Below are 11 point defects in crystals that contain gold. The columns give their maximum shift of a host atom and defect formation energy. These values come from PET-OMAD-S calculations in UPET.

| crystal | crystal structure | defect | max. shift of a host atom (Å) | defect formation energy (eV) |
|---|---|---|---|---|
| Ag2Au7 | P-31m | Ar interstitial, cell of 28 atoms | 0.4 | 8.515 |
| Ag3Au | I4/mmm | N interstitial, cell of 33 atoms | 0.2 | 3.478 |
| LaAl3Au | I4mm | Au vacancy, cell of 24 atoms | 0.2 | 2.252 |
| TiAu | P4/nmm | B interstitial, cell of 33 atoms | 0.4 | 1.342 |
| AlGaAu | R-3m | Al interstitial, cell of 25 atoms | 2.5 | 1.023 |
| Au3Pt | Cu3Au type | Au vacancy, cell of 31 atoms | 0.1 | 0.986 |
| In3Au2Sn | R3m | In vacancy (site 3 of 3), cell of 23 atoms | 0.1 | 0.825 |
| AuPt | R-3m | Au vacancy, cell of 31 atoms | 0.1 | 0.683 |
| Au2Bi | cubic Laves | Bi-on-Au antisite, cell of 24 atoms | 0.1 | 0.663 |
| RbIn6Au4 | P-6m2 | Au-on-In antisite (11-fold site), cell of 33 atoms | 0.1 | 0.389 |
| LaCuAuGe2 | I-4m2 | Cu vacancy, cell of 24 atoms | 0.0 | 0.370 |

The defect formation energy ranges from 0.370 eV to 8.515 eV. The low end is the Cu vacancy in LaCuAuGe2. The high end is the Ar interstitial in Ag2Au7. Crystals with a higher defect formation energy mostly have a larger maximum shift of a host atom as well. This is a tendency, not a strict rule. An exception: the N interstitial in Ag3Au has a defect formation energy of 3.478 eV, above the 1.023 eV of the Al interstitial in AlGaAu. Its maximum shift of a host atom, 0.2 Å, is smaller than the 2.5 Å of the Al interstitial in AlGaAu.

Defects are taken as neutral. The reference for exchanged atoms is the pure elements.